Computed minimum direct gaps of crystals of three elements

The following minimum direct gaps values were obtained from GPAW with local orbitals calculations with LDA. The set comprised 15 crystals of three elements. The geometries used were taken from prior relaxations with r2SCAN+D3(BJ). The mean atomic mass listed was obtained from the formula of each crystal.

| crystal | structure | minimum direct gap (eV) | mean atomic mass (u) |
|---|---|---|---|
| SnPbI6 | R3 | 0.69 | 135.91 |
| ZrTiI8 | C2 | 1.06 | 115.43 |
| WMoSe4 | Pmmn | 1.16 | 99.28 |
| WSeS | P-3m1 | 0.86 | 98.29 |
| MoTeS | P6_3mc | 1.36 | 85.20 |
| Sn2Se3S | Pc | 0.77 | 84.40 |
| Mo2Se3S | Pmn2_1 | 1.21 | 76.81 |
| SnSeS | P3m1 | 1.21 | 76.58 |
| ZnSn5O6 | Pm | 1.66 | 62.91 |
| Mo2SeS3 | P3m1 | 1.24 | 61.18 |
| TiPBr | P3m1 | 1.23 | 52.91 |
| Al2Ge4O11 | P-1 | 2.19 | 30.62 |
| TeH2O3 | P1 | 3.60 | 29.60 |
| FeC5O5 | C2/c | 3.57 | 17.81 |
| H4C8N | P-1 | 1.47 | 8.78 |

- A higher mean atomic mass mostly went together with a smaller minimum direct gap.
- The trend did not hold for WMoSe4 compared with Sn2Se3S. Although WMoSe4 had the higher mean atomic mass (99.28 u versus 84.40 u), its minimum direct gap (1.16 eV) was larger than that of Sn2Se3S (0.77 eV).
- The minimum direct gap was largest for TeH2O3 (3.60 eV) and smallest for SnPbI6 (0.69 eV).